# Data on crystals that contain tellurium: transverse speed of sound and minimum direct gap

The following data cover 9 crystals that contain tellurium. Their transverse speed of sound and minimum direct gap were calculated with r2SCAN, using the unnamed plane-wave code. The mean atomic mass is not a calculated result but follows from the formula.

```
crystal        structure  transverse speed of sound (km/s)  mean atomic mass (u)  minimum direct gap (eV)
TlAgTe              Pnma                             1.164                 146.6                      1.0
HgZnTe2           P6_3mc                             1.629                 130.3                      0.4
CdTe         zinc blende                             1.578                 120.0                      1.2
MgZnHgTe3           P3m1                             1.667                 112.2                      0.8
MgHgTeSe            P3m1                             1.583                 107.9                      0.7
CdAg2SnTe3S           Cc                             1.522                 107.7                      0.2
GeTe                 R3m                             2.003                 100.1                      0.9
Zn2AlAgTe4         I-42m                             1.976                  97.0                      1.6
SrCaTe2           P4/mmm                             2.309                  95.7                      2.1
```

There is a general tendency for a higher transverse speed of sound to be accompanied by a lower mean atomic mass. Compare HgZnTe2 with CdAg2SnTe3S: the transverse speed of sound is 1.629 km/s for HgZnTe2 and 1.522 km/s for CdAg2SnTe3S, so higher for HgZnTe2, whereas the mean atomic mass of HgZnTe2, 130.3 u, is higher than that of CdAg2SnTe3S, 107.7 u. At 2.309 km/s, the transverse speed of sound of SrCaTe2 is the highest in the table. The transverse speed of sound of TlAgTe, at 1.164 km/s, is the lowest.

These results say nothing about whether each crystal can be synthesised, and some of the structures exist only in theory.